## Calculated mean nearest-neighbour distance, surface energy and ionisation energy of films with (001) faces

Below are mean nearest-neighbour distance, surface energy and ionisation energy of 7 films with (001) faces. All values were calculated with AM05 in SIESTA.

| crystal | crystal structure | film | mean nearest-neighbour distance (Å) | surface energy (J/m²) | ionisation energy (eV) |
|---|---|---|---|---|---|
| Ta2ZnO6(001) | P4_2/mnm | 9.2 Å | 1.87 | 1.84 | 7.575 |
| RbReO4(001) | I4_1/a | 13.0 Å | 1.95 | 0.12 | 7.310 |
| YNbO4(001) | P2/c | 5.3 Å | 1.93 | 0.91 | 6.979 |
| PbF2(001) | Pnma | 15.7 Å | 2.43 | 0.24 | 6.273 |
| RbF(001) | rock salt | 14.4 Å | 2.80 | 0.18 | 5.349 |
| MgS(001) | rock salt | 12.9 Å | 2.57 | 0.50 | 5.299 |
| ZrHfO4(001) | P2_1 | 10.5 Å | 2.02 | 2.57 | 3.504 |

A smaller mean nearest-neighbour distance is mostly found in crystals whose ionisation energy is higher. Compare RbF(001) and ZrHfO4(001): the ionisation energy is higher for RbF(001) (5.349 eV, against 3.504 eV), but the mean nearest-neighbour distance is larger (2.80 Å, against 2.02 Å). Ta2ZnO6(001) has the highest ionisation energy in the table, 7.575 eV, and ZrHfO4(001) the lowest, 3.504 eV.